Below are 10 crystals of three elements. For each, the table gives band gap, effective hole mass, formation energy and mean nearest-neighbour distance, calculated with WC in GPAW.

```json
[
  {"crystal": "SrAg2Te2 (P-3m1)", "band gap (eV)": 0.794, "hole mass (mₑ)": 0.2, "formation energy (eV/atom)": -0.7072, "mean nearest-neighbour distance (Å)": 2.9129},
  {"crystal": "ScTaO4 (Cmmm)", "band gap (eV)": 2.537, "hole mass (mₑ)": 2.1, "formation energy (eV/atom)": -3.2056, "mean nearest-neighbour distance (Å)": 1.9975},
  {"crystal": "Cu2CN2 (I4/mmm)", "band gap (eV)": 0.315, "hole mass (mₑ)": 0.8, "formation energy (eV/atom)": 0.3965, "mean nearest-neighbour distance (Å)": 1.5843},
  {"crystal": "Ca2MgS3 (P-3m1)", "band gap (eV)": 2.367, "hole mass (mₑ)": 0.5, "formation energy (eV/atom)": -1.9731, "mean nearest-neighbour distance (Å)": 2.7229},
  {"crystal": "PbTiO3 (cubic perovskite)", "band gap (eV)": 1.555, "hole mass (mₑ)": 0.4, "formation energy (eV/atom)": -2.3443, "mean nearest-neighbour distance (Å)": 2.1243},
  {"crystal": "HgPbTe2 (P6_3mc)", "band gap (eV)": 0.356, "hole mass (mₑ)": 0.4, "formation energy (eV/atom)": -0.1044, "mean nearest-neighbour distance (Å)": 2.8872},
  {"crystal": "Ca2MgTe3 (P-3m1)", "band gap (eV)": 1.520, "hole mass (mₑ)": 0.3, "formation energy (eV/atom)": -1.3769, "mean nearest-neighbour distance (Å)": 3.0586},
  {"crystal": "CdPbSe2 (P-4m2)", "band gap (eV)": 0.649, "hole mass (mₑ)": 0.6, "formation energy (eV/atom)": -0.3734, "mean nearest-neighbour distance (Å)": 2.7209},
  {"crystal": "Si5PbC6 (P31m)", "band gap (eV)": 2.068, "hole mass (mₑ)": 0.6, "formation energy (eV/atom)": 0.0712, "mean nearest-neighbour distance (Å)": 1.9140},
  {"crystal": "ZrSiC2 (R3m)", "band gap (eV)": 0.952, "hole mass (mₑ)": 0.8, "formation energy (eV/atom)": 0.0140, "mean nearest-neighbour distance (Å)": 1.9713}
]
```

ScTaO4 has the largest effective hole mass in the table, at 2.1 mₑ. SrAg2Te2 has the smallest effective hole mass, at 0.2 mₑ. In most cases, the effective hole mass is smaller when the mean nearest-neighbour distance is larger. This is a tendency, not a law. ScTaO4 goes against this. Its mean nearest-neighbour distance is larger than that of Si5PbC6, 1.9975 Å against 1.9140 Å. Yet its effective hole mass is larger: 2.1 mₑ against 0.6 mₑ. The 3 crystals that contain tellurium have a mean effective hole mass of 0.3 mₑ. The others average 0.8 mₑ. By mean nearest-neighbour distance, ScTaO4 and ZrSiC2 are almost equal (1.9975 Å and 1.9713 Å). By effective hole mass, they are not: 2.1 mₑ against 0.8 mₑ.